We consider here 16 films with (100) faces that contain phosphorus, whose electron affinity, minimum direct gap and ionisation energy were computed with PBE in CP2K 2026.2 and are listed in the table that follows. All structures had been relaxed beforehand at the PBEsol level.

| crystal | crystal structure | film | electron affinity (eV) | minimum direct gap (eV) | ionisation energy (eV) |
|---|---|---|---|---|---|
| Ga5SbAs2P2(100) | I-4m2 | 4.0 Å | 3.829 | 0.8 | 4.613 |
| In5SbAs2P2(100) | I-4m2 | 8.6 Å | 3.945 | 0.7 | 4.669 |
| In3SbP2(100) | I-4m2 | 4.3 Å | 3.700 | 1.1 | 4.772 |
| AlIn2SbP2(100) | Imm2 | 10.5 Å | 4.204 | 1.0 | 4.905 |
| Ga3As2P(100) | Imm2 | 7.9 Å | 4.027 | 1.3 | 5.090 |
| Ga2InAs2P(100) | Imm2 | 4.0 Å | 3.649 | 1.5 | 5.136 |
| GaIn2P3(100) | Imm2 | 6.1 Å | 4.726 | 1.0 | 5.300 |
| Al2GaAs2P(100) | Imm2 | 7.9 Å | 4.215 | 1.6 | 5.323 |
| Al2In3P5(100) | I-4m2 | 8.1 Å | 4.128 | 1.5 | 5.356 |
| In5P3N2(100) | Imm2 | 3.9 Å | 3.890 | 1.8 | 5.460 |
| Al2InAsP2(100) | Imm2 | 6.0 Å | 4.983 | 0.7 | 5.476 |
| CsTlP2S6(100) | Imm2 | 14.2 Å | 3.847 | 1.6 | 5.482 |
| Al3In2AsP4(100) | Imm2 | 8.0 Å | 4.270 | 1.4 | 5.689 |
| Ag3PS4(100) | Pmn2_1 | 7.5 Å | 3.598 | 2.2 | 5.732 |
| AlPO4(100) | I-4 | 10.1 Å | 4.402 | 3.9 | 8.343 |
| GaPO4(100) | I-4 | 9.9 Å | 5.192 | 3.3 | 8.479 |

A larger minimum direct gap tends to accompany a higher ionisation energy in this table. Compare Ga3As2P(100) with Al2InAsP2(100): the minimum direct gap is larger for Ga3As2P(100) (1.3 eV, against 0.7 eV), whereas the ionisation energy is lower (5.090 eV, against 5.476 eV). If one separates the 4 crystals that contain antimony from the others, the mean minimum direct gap is 0.9 eV in the first group and 1.8 eV in the second.